# Calculated mean nearest-neighbour distance and band gap of crystals that contain lutetium

Below are 7 crystals that contain lutetium with their mean nearest-neighbour distance and band gap, calculated with r2SCAN+D4 using VASP 6.6.1. The mean atomic mass is set by the formula alone, not by the calculations.

```json
[
  {"crystal": "LuF3", "structure": "ReO3 type", "mean nearest-neighbour distance (Å)": 2.1367, "band gap (eV)": 6.63, "mean atomic mass (u)": 58.0},
  {"crystal": "LuF3", "structure": "P-3m1", "mean nearest-neighbour distance (Å)": 2.1751, "band gap (eV)": 8.39, "mean atomic mass (u)": 58.0},
  {"crystal": "Lu2SO2", "structure": "P-3m1", "mean nearest-neighbour distance (Å)": 2.3327, "band gap (eV)": 3.56, "mean atomic mass (u)": 82.8},
  {"crystal": "LuN", "structure": "rock salt", "mean nearest-neighbour distance (Å)": 2.3561, "band gap (eV)": 0.59, "mean atomic mass (u)": 94.5},
  {"crystal": "LuS", "structure": "rock salt", "mean nearest-neighbour distance (Å)": 2.6681, "band gap (eV)": 0.00, "mean atomic mass (u)": 103.5},
  {"crystal": "LuSe", "structure": "rock salt", "mean nearest-neighbour distance (Å)": 2.7887, "band gap (eV)": 0.00, "mean atomic mass (u)": 127.0},
  {"crystal": "LuTe", "structure": "rock salt", "mean nearest-neighbour distance (Å)": 2.9963, "band gap (eV)": 0.00, "mean atomic mass (u)": 151.3}
]
```

Ordering the crystals by rising mean nearest-neighbour distance puts them roughly in order of rising mean atomic mass too. Of all entries, LuTe has the largest mean nearest-neighbour distance (2.9963 Å) and LuF3 (ReO3 type) the smallest mean nearest-neighbour distance (2.1367 Å).